Crystals of space group Pmma: densities of states near the Fermi level

We report here the densities of states near the Fermi level of 10 crystals of space group Pmma, as calculated at the PBE level in CP2K. The structures were not relaxed in this step but had already been optimised with PBEsol. The mean atomic mass is not a calculated quantity but follows directly from the chemical formula.

```
crystal,mean atomic mass (u),DOS within 0.2 eV of the Fermi level (states/eV per atom)
PtMo,145.52,0.7
Pt2SiGe,122.72,0.2
TiAu,122.42,0.9
MgPb,115.75,0.4
HfTiGe2,92.90,0.5
Nb3V,82.42,1.4
Al2CoIr,76.28,0.4
SiSn,73.40,0.1
NbPdSi2,63.87,0.4
Al2CoNi,42.90,0.6
```

Of the crystals considered, Nb3V has the highest density of states near the Fermi level, at 1.4 states/eV per atom, whereas SiSn, at 0.1 states/eV per atom, has the lowest. The density of states near the Fermi level gives no useful indication of the mean atomic mass for the crystals listed here. Crystals that contain silicon, of which there are 3, show a mean density of states near the Fermi level of 0.2 states/eV per atom, against 0.7 states/eV per atom for the rest of the table.